# Formation energy and lattice parameter a of crystals of space group P-6m2 that contain boron

Here are the calculated formation energy and lattice parameter a of 8 crystals of space group P-6m2 that contain boron. Method: PET-OMAD-S, run in UPET.

```
crystal     formation energy (eV/atom)  a (Å)
Cd3Ge3B2C2                       0.886  3.577
GaAu2Si2B                        0.601  3.828
GaAg2Si2B                        0.577  3.791
TiBeB                           −0.595  3.234
Cd3Pb3B2C2                       1.190  3.939
MgBC                            −0.018  2.860
Mo2BAs                          −0.225  3.085
GaCu2Si2B                        0.615  3.826
```

Of all crystals here, Cd3Pb3B2C2 has the largest lattice parameter a (3.939 Å) and MgBC the smallest lattice parameter a (2.860 Å). In most cases, the crystal with the higher formation energy also has the larger lattice parameter a. Not all crystals follow this. Cd3Ge3B2C2 has a higher formation energy than GaAu2Si2B, 0.886 eV/atom against 0.601 eV/atom. Its lattice parameter a, 3.577 Å, is still smaller than the 3.828 Å of GaAu2Si2B. The 3 crystals that contain silicon have a mean lattice parameter a of 3.815 Å. For the others, the mean is 3.339 Å. These calculations do not show whether all of these crystals can be made. Some exist only on paper.